### Calculated formation energy, lattice parameter a, density and band gap of crystals with the cubic perovskite structure that contain chlorine

In the table that follows, 9 crystals with the cubic perovskite structure that contain chlorine are listed together with their formation energy, lattice parameter a, density and band gap, as calculated with LAK in VASP.

```
crystal  formation energy (eV/atom)  a (Å)  density (g/cm³)  band gap (eV)
KPbCl3                      -1.7277   5.70             3.17            2.9
KCdCl3                      -1.8045   5.23             2.99            3.0
TiClF3                      -2.7451   3.98             3.69            0.0
VClF3                       -2.3305   3.97             3.80            0.0
KCuCl3                      -1.4455   4.84             3.06            0.0
TaClF3                      -2.5137   4.08             6.70            0.0
KHgCl3                      -1.3107   5.33             3.80            0.2
CsPbCl3                     -1.8824   5.69             4.02            2.8
KCaCl3                      -2.5736   5.35             2.01            5.4
```

For KHgCl3 and KCaCl3 the lattice parameter a is practically the same, 5.33 Å against 5.35 Å. The band gap, however, is 0.2 eV in the one case and 5.4 eV in the other. As a rule, though not without exceptions, the crystals with the larger lattice parameters a are also those with the larger band gaps.

An exception is provided by KPbCl3 and KCaCl3. The lattice parameter a is larger for KPbCl3, at 5.70 Å compared with 5.35 Å, yet the band gap of KPbCl3 is smaller, at 2.9 eV compared with 5.4 eV. Averaged over the 3 crystals that contain fluorine, the band gap amounts to 0.0 eV. For the rest of the table the corresponding mean is 2.4 eV.